Using FLEUR with LDA, I calculated the maximum atomic spin moments of 16 crystals of space group P4/mmm, and these are the values. All structures come from an earlier relaxation with PBEsol. I list the mean atomic mass for reference. It comes from the formula, not from the calculations.

```
crystal    mean atomic mass (u)  max. spin moment of an atom (μB)
Eu2ZrTiO6                  53.9                             6.653
BaMnAu2                   146.6                             3.895
MnFePd6                    93.7                             3.655
FePdPt2                   138.1                             3.100
FeNiPt2                   126.2                             2.969
Fe4CoPt5                  125.8                             2.764
Fe5Co4Ni                   57.4                             2.636
Fe5Co3Ni2                  57.3                             2.635
MnFe4Co3                   56.9                             2.607
MnCo3                      57.9                             2.599
AlFeCo2                    50.2                             2.571
TaCrN2                     65.2                             2.082
Co6PdPt                    81.9                             1.727
Nb2FeRu                    85.7                             1.347
Ti2MnFe                    51.6                             0.424
TiZnAu6                   161.9                             0.000
```

Eu2ZrTiO6 has the largest maximum atomic spin moment in the table (6.653 μB), and TiZnAu6 has the smallest maximum atomic spin moment (0.000 μB). Across these crystals, the maximum atomic spin moment shows no clear dependence on the mean atomic mass.